# Crystals of space group C2/m that contain oxygen: calculated maximum atomic spin moment and volume per atom

The maximum atomic spin moment and volume per atom of 14 crystals of space group C2/m that contain oxygen were obtained from PBEsol calculations performed with VASP 6.6.1 and are collected in the table.

\begin{tabular}{lrr}
\hline
crystal & max. spin moment of an atom (μB) & volume per atom (Å³) \\
\hline
Sr2RuBiO6 & 1.9 & 14.14 \\
Cu2Ag2TeO6 & 0.5 & 13.78 \\
WMoO5 & 0.6 & 13.15 \\
Li2IrO3 & 0.5 & 12.73 \\
ScFeBi2O6 & 2.5 & 12.67 \\
Ta2CoO6 & 2.6 & 12.01 \\
Mn3Cd3O8 & 3.6 & 11.96 \\
LiFeS2O8 & 4.0 & 11.36 \\
HfTi2TaO8 & 0.4 & 11.26 \\
Cu2P2O7 & 0.6 & 11.07 \\
ZrV3O8 & 1.0 & 10.41 \\
NbV3O8 & 1.3 & 10.21 \\
MgMnO2 & 4.4 & 9.95 \\
LiCo3O6 & 0.5 & 9.68 \\
\hline
\end{tabular}

Within this table, the maximum atomic spin moment shows no recognisable trend with the volume per atom. The maximum atomic spin moment ranges from 0.4 μB for HfTi2TaO8 to 4.4 μB for MgMnO2. A pair with closely matching volumes per atom is formed by Li2IrO3 (12.73 Å³) and ScFeBi2O6 (12.67 Å³). Their maximum atomic spin moments are nevertheless clearly apart, at 0.5 μB and 2.5 μB.